### Computed volume per atom, formation energy and effective electron mass for crystals that contain copper

We calculate the volume per atom, formation energy and effective electron mass of 11 crystals that contain copper with r2SCAN, using VASP, and collect the values in the table below. The calculations do not produce the mean atomic mass. It comes directly from the chemical formula.

```
crystal      structure  volume per atom (Å³)  mean atomic mass (u)  formation energy (eV/atom)  electron mass (mₑ)
YCu3Bi2O6         C2/m                16.541                 66.12                      -1.496                1.53
CuPF4             R-3m                12.010                 28.42                      -1.405                1.30
CuBO2           P2_1/c                11.153                 26.59                      -1.691                1.19
CsCuS2            Cmcm                35.295                 65.14                      -0.712                0.92
LaAlCu2O4         C2/m                13.787                 44.62                      -2.236                0.55
RbCuO           I4/mmm                21.877                 55.00                      -1.082                0.52
CdCu2SnO4         C2/m                13.996                 52.78                      -1.203                0.47
Al3CuAs2Te2      P-4m2                25.030                 68.69                      -0.514                0.38
CuSiPS             R3m                17.657                 38.67                      -0.427                0.33
Cu2AgBr3          Cmcm                25.694                 79.11                      -0.393                0.32
Cu2HgBr4         I-42m                27.559                 92.47                      -0.539                0.17
```

The volume per atom ranges from 11.153 Å³ for CuBO2 to 35.295 Å³ for CsCuS2. The table shows a tendency for the volume per atom to increase along with the mean atomic mass.

YCu3Bi2O6 departs from this tendency: its mean atomic mass is higher than that of RbCuO (66.12 u against 55.00 u), yet its volume per atom is smaller (16.541 Å³ against 21.877 Å³). A further exception is CdCu2SnO4. Compared with CuSiPS, it shows a higher mean atomic mass (52.78 u versus 38.67 u) but a volume per atom that is smaller (13.996 Å³ versus 17.657 Å³). For the 5 crystals that contain oxygen, the mean volume per atom comes to 15.471 Å³. The remaining crystals average 23.874 Å³.